Density and mean nearest-neighbour distance in a set of crystals of two elements

Calculations with PBEsol in VASP 6.6.1 provide the density and mean nearest-neighbour distance of 16 crystals of two elements, which are given in the table below. The mean atomic mass is not a result of the calculations. It follows directly from the chemical formula.

```
crystal  structure  density (g/cm³)  mean atomic mass (u)  mean nearest-neighbour distance (Å)
Al2Co     I4_1/amd            4.580                    38                                2.443
GeO      rock salt            5.673                    44                                2.350
Cr3P         I-42m            6.992                    47                                2.274
Ni3C          Pnma            8.699                    47                                1.918
ZrAl2     P6_3/mmc            4.632                    48                                2.755
SbO2      I4_1/amd            5.521                    51                                2.134
RhP2        P2_1/c            6.281                    55                                2.248
FeCu          R-3m            8.873                    60                                2.473
CrGa4        Im-3m            6.323                    66                                2.416
YCu           Pnma            6.109                    76                                2.711
MoAs       WC type            8.951                    85                                2.536
SbAs          P2/m            6.322                    98                                2.636
ZrAg     CsCl type            8.470                   100                                2.938
TeSe          Cmcm            6.540                   103                                2.947
Bi2Te3      I4_1md            7.376                   160                                2.983
CdBi2       I4_122            8.818                   177                                2.949
```

On the whole, the crystals with the larger mean nearest-neighbour distance are also those with the higher mean atomic mass. An exception is Al2Co. Its mean nearest-neighbour distance of 2.443 Å exceeds the 2.134 Å of SbO2, but its mean atomic mass, 38 u, is lower than that of SbO2, 51 u. Comparing ZrAl2 with CrGa4 yields one more exception: the mean nearest-neighbour distance is larger for ZrAl2 (2.755 Å) than for CrGa4 (2.416 Å), but the mean atomic mass of ZrAl2 (48 u) is lower than that of CrGa4 (66 u).